Crystals of two elements compared by effective electron mass and minimum direct gap

Here we have 10 crystals of two elements, and for each one the effective electron mass and minimum direct gap were calculated with mBJ, using VASP. The starting point is a set of structures relaxed with PBEsol, a different method from the one behind these results.

| crystal | structure | electron mass (mₑ) | minimum direct gap (eV) |
|---|---|---|---|
| AlF3 | R-3c | 0.63 | 11.305 |
| BN | wurtzite | 0.44 | 9.673 |
| InF3 | R-3c | 0.66 | 7.880 |
| HfO2 | P4_2/nmc | 0.97 | 6.469 |
| ZrO2 | Pca2_1 | 1.39 | 4.947 |
| Rb2S | Pnma | 0.42 | 4.342 |
| MgSe | zinc blende | 0.27 | 4.048 |
| ZnS | R3m | 0.27 | 3.836 |
| CdSe | wurtzite | 0.17 | 2.024 |
| Sb3N5 | Cmcm | 0.13 | 1.174 |

- If you run down the column, ZrO2 has the largest effective electron mass at 1.39 mₑ, and Sb3N5 has the smallest at 0.13 mₑ.
- The minimum direct gap and the effective electron mass go the same way on the whole, in that the larger the one, the larger the other, as a rule rather than without fail.
- An exception is AlF3: its minimum direct gap is larger than that of ZrO2 (11.305 eV against 4.947 eV), yet its effective electron mass is smaller (0.63 mₑ against 1.39 mₑ).